Here I have collected elastic constant C44, elastic constant C13 and Debye temperature for 12 crystals of space group R-3m. All values were calculated with PET-OMat-S, using UPET.

| crystal | C44 (GPa) | C13 (GPa) | elastic Debye temperature (K) |
|---|---|---|---|
| Si5SnN8 | 192.4 | 83.95 | 1026.3 |
| Sc7InN8 | 118.2 | 90.12 | 766.6 |
| InAlN2 | 104.5 | 69.47 | 635.2 |
| Nb5CN4 | 140.3 | 231.33 | 539.8 |
| Mg2ZnCdO4 | 61.9 | 81.56 | 536.0 |
| Zn2Ni3O5 | 69.7 | 124.63 | 527.3 |
| GaInN2 | 89.6 | 82.67 | 432.7 |
| Ta2NiRuSi2 | 61.9 | 129.17 | 300.8 |
| CoPdSe2 | 26.8 | 79.86 | 242.2 |
| CeY | 20.9 | 16.80 | 200.4 |
| CdPb3S4 | 26.0 | 43.41 | 190.8 |
| VAgTe2 | 9.5 | 51.89 | 125.5 |

Si5SnN8 has the highest Debye temperature here, at 1026.3 K, and VAgTe2 the lowest, at 125.5 K. Broadly, a higher elastic constant C44 comes with a higher Debye temperature in this table, although the pattern is not strict. Compare GaInN2 and Mg2ZnCdO4: elastic constant C44 89.6 GPa and 61.9 GPa, Debye temperature 432.7 K and 536.0 K. Here the crystal with the higher elastic constant C44 has the lower Debye temperature, against the trend. Among the 5 crystals that contain nitrogen, the mean Debye temperature is 680.1 K, compared with 303.3 K for the remaining ones.